Using PBEsol as implemented in VASP, we computed the outward shift of the neighbours, density of states near the Fermi level and maximum shift of a host atom of 6 point defects in crystals that contain antimony. The table below summarizes these values.

| crystal | crystal structure | defect | mean outward shift of neighbours (Å) | DOS within 0.4 eV of the Fermi level (states/eV per atom) | max. shift of a host atom (Å) |
|---|---|---|---|---|---|
| CdSnSb2 | P3m1 | Sb-on-Sn antisite, cell of 36 atoms | 0.06 | 0.3 | 0.103 |
| In2AuSb2 | P-1 | Au-on-In antisite, cell of 30 atoms | -0.09 | 0.4 | 0.392 |
| Cu8Sb3As | P4mm | Cu vacancy (site 3 of 6), cell of 23 atoms | -0.04 | 0.3 | 0.092 |
| NaZnSb | P4/nmm | Zn-on-Na antisite, −1.5% biaxial strain in the (001) plane, cell of 24 atoms | -0.04 | 0.2 | 0.089 |
| Li3Sb | Cu3Au type | Li vacancy (site 2 of 2), cell of 31 atoms | -0.03 | 0.4 | 0.178 |
| Sb2Te3 | Immm | Te vacancy (site 1 of 4), cell of 29 atoms | -0.72 | 0.5 | 1.583 |

There is a broad tendency for the maximum shift of a host atom to be larger in crystals whose density of states near the Fermi level is higher.